### Elastic constant C11 and bulk modulus of crystals that contain zirconium

For each of 12 crystals that contain zirconium the table gives elastic constant C11 and bulk modulus from PET-OMAD-S calculations run in UPET 0.3.1.

| crystal | C11 (GPa) | bulk modulus (GPa) |
|---|---|---|
| Zr2HfNb2N5 (R3m) | 428 | 258.15 |
| Zr3Hf2C5 (R-3m) | 417 | 226.90 |
| ZrCO4 (I4_1/amd) | 388 | 214.74 |
| ZrTa2MoC2 (P3m1) | 382 | 207.63 |
| Zr2Ta3Si2C3 (R3m) | 286 | 183.44 |
| ZrGaNi2 (Heusler) | 188 | 154.11 |
| Zr3TiH8 (I4/mmm) | 156 | 133.16 |
| ZrHf (R-3m) | 136 | 95.32 |
| ZrHg3 (Cu3Au type) | 128 | 102.22 |
| ZrZnCu2S4 (I-42m) | 102 | 82.23 |
| ZrZnSb2 (R3m) | 48 | 44.64 |
| ZrSn3Te8 (R-3m) | 48 | 28.33 |

The bulk modulus is highest for Zr2HfNb2N5 (258.15 GPa) and lowest for ZrSn3Te8 (28.33 GPa). Crystals with a higher elastic constant C11 tend to have a higher bulk modulus. An exception: ZrHf has a higher elastic constant C11 than ZrHg3 (136 GPa against 128 GPa), yet its bulk modulus is lower (95.32 GPa against 102.22 GPa). If the table is split, the 4 crystals that contain carbon come to a mean bulk modulus of 208.18 GPa, the rest to 112.27 GPa.

These results say nothing about whether every crystal listed can be made. Some have only been proposed on paper.